# Computed volume per atom, elastic constant C12 and elastic constant C11 across a set of crystals that contain tin

For each of 7 crystals that contain tin, the following table gives the volume per atom, elastic constant C12 and elastic constant C11 as calculated with r2SCAN in the unnamed code.

```
crystal               volume per atom (Å³)  C12 (GPa)  C11 (GPa)
Sc2FeGe2Sn4 (I4/mmm)                  21.2         65      107.4
PdSnBr6 (R-3)                         28.9         31        9.5
SnC (zinc blende)                     16.1         97      216.6
Sr2SnBiP2 (P4mm)                      29.6         43       79.0
Sn3N4 (P31c)                          16.9         96      193.5
Ba3Sn2O7 (I4/mmm)                     15.5         69      230.8
GeSn (wurtzite)                       28.7         33      108.1
```

Among these crystals, Sr2SnBiP2 has the largest volume per atom, 29.6 Å³, and Ba3Sn2O7 the smallest volume per atom, 15.5 Å³. In most cases, a higher elastic constant C11 goes together with a smaller volume per atom. An exception is Sr2SnBiP2: its elastic constant C11 (79.0 GPa) is higher than that of PdSnBr6 (9.5 GPa), yet its volume per atom, 29.6 Å³, is larger than that of PdSnBr6 (28.9 Å³). For Sc2FeGe2Sn4 and GeSn, the elastic constant C11 is nearly identical (107.4 GPa and 108.1 GPa), whereas the volume per atom differs markedly (21.2 Å³ and 28.7 Å³).